Using GPAW with RPBE, I obtained the minimum direct gaps of 12 crystals of two elements, listed in the table below. I took the geometries from a prior relaxation with PBE. The mean atomic mass follows from the formula alone and is not a result of the calculations.

| crystal | mean atomic mass (u) | minimum direct gap (eV) |
|---|---|---|
| SiO2 (Cc) | 20 | 6.37 |
| PbF2 (Pnma) | 82 | 4.66 |
| CdF2 (fluorite) | 50 | 3.62 |
| ZnS (zinc blende) | 49 | 2.17 |
| Ga2O3 (C2/m) | 37 | 2.12 |
| WO3 (ReO3 type) | 58 | 1.64 |
| SnSe2 (I-42d) | 92 | 1.51 |
| HfC (P6_3mc) | 95 | 0.90 |
| SnC (P6_3mc) | 65 | 0.71 |
| SiGe (wurtzite) | 50 | 0.46 |
| Sn3N4 (P31c) | 59 | 0.20 |
| FeSi (P2_13) | 42 | 0.18 |

I could not identify a clear trend linking the minimum direct gaps to the mean atomic masses in this set. The 3 crystals that contain oxygen have a mean minimum direct gap of 3.38 eV, compared with 1.60 eV for the others. The minimum direct gap ranges from 0.18 eV for FeSi to 6.37 eV for SiO2.